The table below lists the surface energy and mean nearest-neighbour distance of 19 films that contain arsenic, all calculated with PET-MAD-S 1.6 in UPET.

```
crystal,crystal structure,film,surface energy (J/m²),mean nearest-neighbour distance (Å)
Pd2PbAs2(100),P4/nmm,4.4 Å,0.342,2.5351
Zn2AsI(11-20),P3m1,8.3 Å,0.286,2.4412
AlGaAsN(11-20),P3m1,7.0 Å,0.132,2.0088
ZnGeAs2(11-20),R3m,8.0 Å,0.635,2.3886
TaNbAsP(010),Imm2,3.4 Å,1.930,2.4526
AlInAs2(11-20),R3m,8.4 Å,0.652,2.4841
AlBBiAs(11-20),R3m,3.9 Å,0.631,2.1823
CuAsS(010),Pnma,3.8 Å,0.427,2.2167
Ga2InSbAs2(100),Imm2,4.2 Å,0.450,2.4836
Al2GaIn2As5(010),Cm,6.3 Å,0.730,2.4746
ZnCdAsI(11-20),R3m,6.6 Å,0.252,2.4861
Na4VSbAs4(010),I222,10.5 Å,0.398,2.6044
AlIn2As3(100),I-4m2,8.5 Å,0.643,2.5358
SrCu2As2(101),I4/mmm,7.7 Å,0.735,2.5339
Ga2AsP(11-20),R3m,8.0 Å,0.744,2.3617
MgCuAs(001),P4/nmm,12.5 Å,0.721,2.6106
CaAlAs(11-20),P3m1,7.9 Å,0.752,2.6430
Ir2SbAsS2(001),P2_1,5.9 Å,1.217,2.3737
Ga5SbAs2P2(100),Imm2,8.0 Å,0.679,2.4097
```

There is no obvious link between surface energy and mean nearest-neighbour distance among these crystals. The largest mean nearest-neighbour distance in the table belongs to CaAlAs(11-20) (2.6430 Å). The smallest mean nearest-neighbour distance belongs to AlGaAsN(11-20) (2.0088 Å).